Here are 12 copper vacancies. We calculated their density of states near the Fermi level and outward shift of the neighbours with PBE, using the unnamed code.

| crystal | crystal structure | defect | DOS within 0.4 eV of the Fermi level (states/eV per atom) | mean outward shift of neighbours (Å) |
|---|---|---|---|---|
| SrCu4As2 | R-3m | Cu vacancy (next to 4 As and 6 Cu), cell of 27 atoms | 0.240 | -0.082 |
| CuAu6 | R-3m | Cu vacancy, cell of 27 atoms | 0.310 | -0.018 |
| AlCu | P4/mmm | Cu vacancy, cell of 31 atoms | 0.313 | -0.032 |
| Al2Cu | antifluorite | Cu vacancy, cell of 47 atoms | 0.313 | -0.050 |
| Al2CuAg | P2/m | Cu vacancy, cell of 31 atoms | 0.355 | 0.016 |
| Al4CuIr | R-3m | Cu vacancy, cell of 23 atoms | 0.374 | 0.007 |
| NiCu5Sn2 | Pmm2 | Cu vacancy (site 2 of 3), cell of 31 atoms | 0.391 | -0.016 |
| CaCu5 | P6/mmm | Cu vacancy (8-fold site), cell of 35 atoms | 0.394 | 0.007 |
| Cu6SeS5 | P3m1 | Cu vacancy (site 6 of 6), cell of 35 atoms | 0.407 | -0.017 |
| CuO | P4_2/mmc | Cu vacancy, cell of 31 atoms | 0.547 | 0.206 |
| In2CuO4 | spinel | Cu vacancy, cell of 27 atoms | 0.562 | 0.177 |
| CdCu3O4 | P3m1 | Cu vacancy (site 3 of 3), cell of 31 atoms | 0.840 | 0.230 |

Put the outward shift of the neighbours next to the density of states near the Fermi level. Mostly, when one goes up, so does the other. The trend isn't perfect. Compare the Cu vacancy in Al2CuAg with the Cu vacancy in Cu6SeS5. Outward shift of the neighbours: 0.016 Å and -0.017 Å. Density of states near the Fermi level: 0.355 states/eV per atom and 0.407 states/eV per atom. So the Cu vacancy in Al2CuAg has the larger outward shift of the neighbours, but its density of states near the Fermi level is lower. The outward shift of the neighbours runs from -0.082 Å for the Cu vacancy in SrCu4As2 up to 0.230 Å for the Cu vacancy in CdCu3O4.